Each row of the table is one of 7 crystals that contain gallium. The columns give the formation energy and mean nearest-neighbour distance. All entries were obtained with PET-OMAD-S in UPET.

| crystal | structure | formation energy (eV/atom) | mean nearest-neighbour distance (Å) |
|---|---|---|---|
| Al2GaInN4 | Aem2 | -0.858 | 1.93 |
| AlGaPN | Pmm2 | -0.533 | 2.06 |
| Ga3AsP2 | P3m1 | -0.366 | 2.37 |
| Al2GaInP4 | Pmm2 | -0.426 | 2.38 |
| Al4GaAs2P3 | R3m | -0.483 | 2.39 |
| Ga4SbAs3 | Cm | -0.248 | 2.47 |
| GaInP2 | C2/m | -0.035 | 2.59 |

Crystals with a larger mean nearest-neighbour distance mostly have a higher formation energy as well. Compare Al4GaAs2P3 with Ga3AsP2. Al4GaAs2P3 has the larger mean nearest-neighbour distance of the two, 2.39 Å against 2.37 Å. Its formation energy is still lower, -0.483 eV/atom against -0.366 eV/atom. This pair is an exception.

Whether all of these crystals can be made is not settled by calculations of this kind. Some are known only on paper.